### Distance to the site's neighbours and change in volume per atom of point defects in crystals that contain magnesium

Listed below are 8 point defects in crystals that contain magnesium together with their distance to the site's neighbours and change in volume per atom. These values were obtained from calculations with SevenNet-0 performed in SevenNet 0.13.0.

```
crystal    crystal structure                      defect  mean distance to neighbours (Å)  change in volume (%)
CeLuMgGe2               Cmmm                      25% Si                           2.9353                -1.424
Mg2InSbN4             Pmn2_1  Ga-doped, cell of 64 atoms                           2.0019                -0.544
LiMg3Ag4               Im-3m  Al-doped, cell of 32 atoms                           2.8739                -0.431
MgZnCdO3                P3m1   N-doped, cell of 36 atoms                           2.1224                 0.149
MgZnCd2S4                 Pm                    6.25% Cl                           2.6891                 0.713
MgZn2HgS4               P3m1  As-doped, cell of 32 atoms                           2.4895                 0.973
MgZn5O6                 P31m   F-doped, cell of 36 atoms                           2.2109                 1.654
MgCdSn2O6                 R3  Au-doped, cell of 40 atoms                           2.5187                 2.272
```

The change in volume per atom ranged from -1.424 % for CeLuMgGe2 with 25% Si to 2.272 % for Au-doped MgCdSn2O6. Ordering the crystals by change in volume per atom did not bring their distance to the site's neighbours into any evident pattern. A mean change in volume per atom of 1.358 % was found for the 3 crystals that contain oxygen, and one of -0.143 % for the rest.